Mean nearest-neighbour distance, work function and surface energy of films that contain gold

Each row of the table is one of 11 films that contain gold, and the columns give the mean nearest-neighbour distance, work function and surface energy. These numbers were not measured but calculated, with PBEsol in Quantum ESPRESSO 7.5.

```
crystal	crystal structure	film	mean nearest-neighbour distance (Å)	work function (eV)	surface energy (J/m²)
K2Au3(100)	Immm	7.3 Å	2.939	3.2	0.5
LiAuSn2(10-10)	P-3m1	7.5 Å	2.690	3.6	0.6
Mg2CdAu(110)	Heusler	9.4 Å	2.822	4.1	0.8
In4Au(100)	C2/m	12.3 Å	2.894	4.2	0.5
In2Au3Sb(010)	C2/m	10.5 Å	2.832	4.3	0.4
SrAu2As2(100)	P4/nmm	6.8 Å	2.698	4.3	0.6
Ti3Au(111)	Cu3Au type	11.6 Å	2.811	4.4	2.0
MnAu2(001)	I4/mmm	4.3 Å	2.759	4.9	1.5
AuW(110)	CsCl type	4.5 Å	2.686	5.1	1.5
Au3Pt(010)	C2/m	4.3 Å	2.748	5.2	1.6
NiAu(001)	C2/m	8.6 Å	2.517	5.3	1.6
```

Among these crystals, the surface energy is highest for Ti3Au(111), where it reaches 2.0 J/m². It is lowest for In2Au3Sb(010), at 0.4 J/m². As a rule, crystals with a higher surface energy also have a larger work function, though the rule does not hold in every case. LiAuSn2(10-10) does not follow this pattern. Its surface energy of 0.6 J/m² is higher than the 0.4 J/m² of In2Au3Sb(010), yet its work function, 3.6 eV, is smaller than that of In2Au3Sb(010) (4.3 eV).